# Computed band gap, electron affinity and ionisation energy of films with (010) faces that contain sulfur

For 6 films with (010) faces that contain sulfur, the band gap, electron affinity and ionisation energy given here come from LAK calculations run in VASP. All crystal structures are those relaxed with PBE before the present runs.

| crystal | crystal structure | film | band gap (eV) | electron affinity (eV) | ionisation energy (eV) |
|---|---|---|---|---|---|
| K2TaAgS4(010) | Fddd | 13.5 Å | 2.32 | 2.98 | 5.3 |
| SnS(010) | Pnma | 8.0 Å | 1.41 | 3.81 | 5.2 |
| TaTlS3(010) | Pnma | 7.1 Å | 2.49 | 3.85 | 6.3 |
| Ge3TeSeS(010) | Cm | 8.0 Å | 1.18 | 3.92 | 5.1 |
| CuAgS(010) | Cmcm | 13.7 Å | 0.73 | 4.16 | 4.9 |
| Sn2SO3(010) | – | 12 Å, S at the surface | 0.40 | 5.64 | 6.0 |

Among these crystals, the largest band gap belongs to TaTlS3(010) and the smallest band gap to Sn2SO3(010). Where the electron affinity is larger, the band gap is mostly smaller.

The tendency does not hold for TaTlS3(010) and K2TaAgS4(010). With a larger electron affinity (3.85 eV against 2.98 eV), TaTlS3(010) still has a larger band gap (2.49 eV against 2.32 eV). SnS(010) and TaTlS3(010) have nearly the same electron affinity (3.81 eV and 3.85 eV) but clearly different band gaps (1.41 eV and 2.49 eV).